What follows are the calculated change in volume per atom and distance to the site's neighbours of 18 point defects in crystals that contain magnesium. The method was SevenNet-0, and the program was SevenNet.

```
crystal     crystal structure                                               defect  change in volume (%)  mean distance to neighbours (Å)
MgCdTe2                 P-4m2                                               25% In                  0.88                           2.9205
MgZnSeS                  P3m1                                               25% Fe                  0.13                           2.4531
Mg2ZnO3                 P-3m1                                              4.17% N                  0.51                           2.0500
MgCdC2O6                  R-3                           Ga-doped, cell of 40 atoms                 -0.99                           2.0350
MgGeP2                  I-42d                                               25% Pb                  5.55                           2.6160
Mg2AlAgS4               I-42m                           Ca-doped, cell of 64 atoms                  1.00                           2.6738
Mg4Zn3O7                  R3m                                             11.1% Ga                  1.08                           2.0802
MgPt5P                 P4/mmm                            S-doped, cell of 28 atoms                  0.19                           2.5024
MgCuO2                 P2_1/m                           In-doped, cell of 32 atoms                 -0.11                           2.1488
MgO                 rock salt                                             12.5% Ga                  4.44                           2.2287
Mg3ZnO4                  Pmm2                           Cl-doped, cell of 32 atoms                  5.11                           2.3637
Mg5Te3Se2                R-3m                           Mn-doped, cell of 30 atoms                 -0.38                           2.8477
MgMoO4                   P2/c                           Ta-doped, cell of 24 atoms                  1.11                           1.9330
MgTiB4                 P6/mmm                                              6.25% C                 -0.98                           1.7081
MgF2                     Pa-3                                               25% Cu                  1.74                           2.0727
MgPbSeS                    Cm  11.1% Cl, −1.6% biaxial strain in the (11-20) plane                  0.48                           2.9856
MgSe2                P6_3/mmc                           Br-doped, cell of 24 atoms                  2.25                           2.6848
Mg2Zn2CdO5                R3m                                             16.7% Mn                  0.81                           2.0805
```

The change in volume per atom is largest for MgGeP2 with 25% Pb (5.55 %) and smallest for Ga-doped MgCdC2O6 (-0.99 %). Knowing the distance to the site's neighbours of a crystal here says little about its change in volume per atom. The distance to the site's neighbours barely separates Ga-doped MgCdC2O6 (2.0350 Å) from MgF2 with 25% Cu (2.0727 Å). The change in volume per atom does, at -0.99 % and 1.74 %.